Scope: 10 films with (110) faces. Quantities: density of states near the Fermi level and work function. Method: PBE, run in Quantum ESPRESSO.

```
crystal,crystal structure,film,DOS within 0.2 eV of the Fermi level (states/eV per atom),work function (eV)
NiPtSi(110),I-4m2,5.9 Å,0.31,4.855
Ta(110),bcc,11.7 Å,1.36,4.741
Ti2Al3Co5(110),–,"10 Å, Ti at the surface",0.87,4.653
TiAlRh2(110),–,"8 Å, Ti at the surface",0.82,4.636
WSiGe(110),–,"12 Å, Ge at the surface",0.63,4.344
TiNbSi4(110),F222,8.4 Å,0.47,4.197
Hf2CuPt(110),–,"9 Å, Cu at the surface",0.95,4.043
YAlSi(110),Cmcm,11.2 Å,0.46,4.003
MgCd(110),–,"8 Å, Cd at the surface",0.38,3.815
ZrTiSi2Ge2(110),F222,4.4 Å,0.48,3.632
```

- Ta(110) has the highest density of states near the Fermi level in the table, 1.36 states/eV per atom, and NiPtSi(110) the lowest, 0.31 states/eV per atom.
- No clear relation between the density of states near the Fermi level and the work function is apparent in these data.
- For the 5 crystals that contain silicon, the mean density of states near the Fermi level is 0.47 states/eV per atom, compared with 0.88 states/eV per atom for the others.